Crystals of space group F-43m: lattice parameter a, density and formation energy

For 14 crystals of space group F-43m, we worked out the lattice parameter a, density and formation energy. The method was revPBE, and the program was SIESTA. The table shows the values. The mean atomic mass follows from the formula alone. It is not a result of the calculations.

```
crystal,mean atomic mass (u),a (Å),density (g/cm³),formation energy (eV/atom)
TiGeO4,31,8.289,2.15,-2.1275
SiGeO4,27,7.813,2.29,-1.7684
SnSiO4,35,8.281,2.47,-1.6234
GeSnO4,43,8.592,2.67,-0.9997
HfGeO4,53,8.589,3.30,-2.2589
ZnCuO2,40,9.242,5.42,-0.9140
Mg2CdPb,92,7.457,5.90,0.0280
BaSrZrRuO6,51,8.246,6.08,-2.4861
LaMgAlAu,97,7.237,6.79,-0.4709
SrTiSnPbO6,56,8.140,6.86,-2.2153
AlNiCu2,53,5.833,7.12,-0.2691
AlCu2Ru,64,5.957,8.02,-0.1568
Zn2CdPb,113,7.154,8.17,0.2577
TiCo4Mo,63,6.654,8.56,-0.0686
```

Crystals with a larger lattice parameter a mostly have a lower density. This is a trend, not a strict rule. Compare ZnCuO2 with SiGeO4. The lattice parameter a is larger for ZnCuO2 (9.242 Å) than for SiGeO4 (7.813 Å). But the density of ZnCuO2 (5.42 g/cm³) is higher than that of SiGeO4 (2.29 g/cm³). Compare SnSiO4 and BaSrZrRuO6. Their lattice parameter a is nearly equal, at 8.281 Å and 8.246 Å. Their density differs clearly, at 2.47 g/cm³ and 6.08 g/cm³.

The volumes here come from revPBE, which usually gives slightly larger volumes than measured. The densities are then slightly too low.